**Work function and density of states near the Fermi level computed for a set of films with (100) faces**

The table lists 11 films with (100) faces with their work function and density of states near the Fermi level. We calculated these values with r2SCAN+rVV10, using VASP. We used structures relaxed previously with r2SCAN.

| crystal | crystal structure | film | work function (eV) | DOS within 0.2 eV of the Fermi level (states/eV per atom) |
|---|---|---|---|---|
| RuB2(100) | Pmmn | 5.7 Å | 5.12 | 0.3 |
| Pt2SiGe(100) | Pmma | 4.9 Å | 5.01 | 0.1 |
| PtGe(100) | Pnma | 11.5 Å | 4.99 | 0.3 |
| CrP2(100) | C2/m | 3.5 Å | 4.80 | 0.6 |
| GaSb(100) | I-4m2 | 13.6 Å | 4.44 | 0.4 |
| ZnAl4Ni(100) | I422 | 15.1 Å | 4.41 | 0.3 |
| LaPd2Sb2(100) | P4/nmm | 4.6 Å | 4.37 | 0.5 |
| Cd(100) | I4/mmm | 13.4 Å | 3.99 | 0.3 |
| TiSi(100) | Cmmm | 3.6 Å | 3.82 | 1.0 |
| TiAl(100) | P4/nmm | 5.6 Å | 3.64 | 0.7 |
| Sr2AlPd2(100) | Fdd2 | 7.7 Å | 3.02 | 0.7 |

At 5.12 eV, RuB2(100) shows the largest work function of the set. Sr2AlPd2(100) shows the smallest, with 3.02 eV. Crystals with a higher density of states near the Fermi level tend to have a smaller work function. The trend is not strict.

The trend does not hold for CrP2(100) and Cd(100). CrP2(100) has a density of states near the Fermi level of 0.6 states/eV per atom, which is higher than the 0.3 states/eV per atom of Cd(100). Its work function of 4.80 eV is still larger than the 3.99 eV of Cd(100). Averaged over the 3 crystals that contain aluminium, the work function is 3.69 eV. The other crystals give a mean of 4.57 eV.